Summary of c-axis phonon-limited resistivity at 300 K, product of resistivity and mean free path and electron–phonon coupling constant for crystals of space group P6/mmm

For 10 crystals of space group P6/mmm, the c-axis phonon-limited resistivity at 300 K, product of resistivity and mean free path and electron–phonon coupling constant were calculated with r2SCAN, using the unnamed plane-wave code, and are summarised in the table.

```
crystal   c-axis phonon-limited resistivity at 300 K (μΩ cm)  resistivity × mean free path (×10⁻¹⁶ Ω m²)  electron–phonon coupling λ
BaAu2                                                  31.67                                      24.283                        0.29
SrGa2Ag3                                               22.04                                      14.035                        0.72
TaB2                                                   11.72                                       5.726                        1.12
LuB2                                                   10.39                                      10.889                        0.37
NbB2                                                    9.86                                       6.040                        0.80
VB2                                                     6.52                                       7.235                        0.32
Ni3AuSn2                                                5.57                                      15.048                        0.17
In2Ni3Sn                                                4.60                                      11.876                        0.20
SrGa2Pt3                                                4.35                                      15.774                        0.32
InNi3Sn2                                                3.92                                      16.984                        0.15
```

- The product of resistivity and mean free path is largest for BaAu2, with 24.283 ×10⁻¹⁶ Ω m², and smallest for TaB2, with 5.726 ×10⁻¹⁶ Ω m².
- The electron–phonon coupling constant and the product of resistivity and mean free path tend to move in opposite directions, a larger electron–phonon coupling constant usually being accompanied by a smaller product of resistivity and mean free path.
- An exception is seen for SrGa2Ag3 and VB2: SrGa2Ag3 has the larger electron–phonon coupling constant of the two (0.72 against 0.32), yet its product of resistivity and mean free path is larger (14.035 ×10⁻¹⁶ Ω m² against 7.235 ×10⁻¹⁶ Ω m²).